The table below lists gap between filled and empty levels and defect formation energy for 10 point defects in crystals that contain sulfur. All values are calculated, using PBEsol in Quantum ESPRESSO 7.5.

| crystal | crystal structure | defect | gap between filled and empty levels (eV) | defect formation energy (eV) |
|---|---|---|---|---|
| MgIn2S4 | spinel | In vacancy, cell of 27 atoms | 0.000 | 4.4 |
| BaS3 | P-42_1m | Ba vacancy, cell of 31 atoms | 0.000 | 1.6 |
| MgS | wurtzite | Mg interstitial, +1.6% biaxial strain in the (0001) plane, cell of 37 atoms | 0.000 | 6.1 |
| SrLa2Se2S2 | Cc | La vacancy (site 2 of 2), cell of 27 atoms | 0.000 | 7.1 |
| Ge6Te3SeS2 | P1 | Ge vacancy (site 5 of 6), cell of 23 atoms | 0.000 | 0.7 |
| Zn3TeSeS | P3m1 | Zn-on-Te antisite, cell of 24 atoms | 0.043 | 3.0 |
| Cd3HgSeS3 | P3m1 | Se interstitial, cell of 33 atoms | 0.141 | 1.4 |
| WSeS | – | W vacancy, sheet, cell of 35 atoms | 0.144 | 6.2 |
| Cd2HgS3 | P3m1 | S vacancy (site 2 of 6), cell of 35 atoms | 0.847 | 1.6 |
| KYSO | Pmm2 | O vacancy, cell of 31 atoms | 0.853 | 6.0 |

Of all these crystals, the La vacancy in SrLa2Se2S2 has the highest defect formation energy and the Ge vacancy in Ge6Te3SeS2 the lowest. The values are 7.1 eV and 0.7 eV. There is no clear trend between gap between filled and empty levels and defect formation energy in these crystals. The energies are for neutral defects, with atoms exchanged with the pure elements.